The following values of distance to the site's neighbours and change in volume per atom for 12 oxygen-doped crystals that contain nitrogen are calculated, not measured. The calculations used PBEsol as implemented in the unnamed plane-wave code.

| crystal | crystal structure | defect | mean distance to neighbours (Å) | change in volume (%) |
|---|---|---|---|---|
| ScInN2 | P3m1 | O-doped, cell of 36 atoms | 2.34 | 0.33 |
| Cr2N | P-31m | O-doped, cell of 27 atoms | 1.92 | 0.13 |
| AlGa5P3N3 | P3m1 | O-doped, cell of 48 atoms | 2.14 | 0.92 |
| Si5GeN8 | Pm | O-doped, cell of 42 atoms | 1.81 | 0.73 |
| SiGe5N8 | Cc | O-doped, cell of 28 atoms | 1.92 | 1.92 |
| Sc7AlN8 | C2/m | O-doped, cell of 32 atoms | 2.25 | -0.32 |
| AlGa3In2N6 | P3m1 | O-doped, cell of 48 atoms | 2.06 | 0.65 |
| AlGa3P2N2 | Cm | O-doped, cell of 32 atoms | 2.11 | 0.91 |
| CaPdBN | P4/nmm | O-doped, cell of 32 atoms | 1.38 | -0.43 |
| Sc4AlN5 | I4/m | O-doped, cell of 30 atoms | 2.25 | -0.33 |
| Ga6PN5 | Cm | O-doped, cell of 24 atoms | 2.05 | 1.31 |
| HfTiN2F2 | Pm | O-doped, cell of 24 atoms | 2.08 | -0.86 |

The distance to the site's neighbours is largest for O-doped ScInN2, at 2.34 Å, and smallest for O-doped CaPdBN, at 1.38 Å. In this table there is no clear relation between the change in volume per atom and the distance to the site's neighbours. Crystals that contain scandium, of which there are 3, have a mean distance to the site's neighbours of 2.28 Å. The rest average 1.94 Å.